Distance to the site's neighbours, change in volume per atom and gap between filled and empty levels of palladium-doped crystals

The table lists the distance to the site's neighbours, change in volume per atom and gap between filled and empty levels of 9 palladium-doped crystals. All values were calculated with PBE in VASP.

```
crystal	crystal structure	defect	mean distance to neighbours (Å)	change in volume (%)	gap between filled and empty levels (eV)
K2NiAs2	C2/c	Pd-doped, cell of 30 atoms	2.53	1.2	0.15
HfO2	I4_1/amd	Pd-doped, cell of 30 atoms	2.04	-1.1	1.62
Cu3AsS4	Pmn2_1	Pd-doped, cell of 32 atoms	2.37	1.0	0.00
TiO2	Pnma	Pd-doped, cell of 24 atoms	1.96	-4.4	0.72
RuSb2	Pnnm	Pd-doped, −2.4% biaxial strain in the (001) plane, cell of 24 atoms	2.67	1.8	0.00
SnO2	I4_1/amd	Pd-doped, cell of 30 atoms	2.04	-1.2	1.14
Cu2ZnSnSe4	I-4	Pd-doped, cell of 32 atoms	2.50	0.7	0.00
ZrPtSi	Pnma	Pd-doped, cell of 24 atoms	2.52	0.0	0.00
PtAs2	Pa-3	Pd-doped, cell of 24 atoms	2.53	0.2	0.00
```

As a rule, a larger distance to the site's neighbours goes with a larger change in volume per atom in this table. Not every pair follows the trend. For Pd-doped ZrPtSi, the distance to the site's neighbours is 2.52 Å and the change in volume per atom is 0.0 %. For Pd-doped Cu3AsS4, they are 2.37 Å and 1.0 %. So Pd-doped ZrPtSi has the larger distance to the site's neighbours but the smaller change in volume per atom. Group the crystals by whether they contain oxygen. There are 3 that do, with a mean distance to the site's neighbours of 2.01 Å. The others have a mean distance to the site's neighbours of 2.52 Å.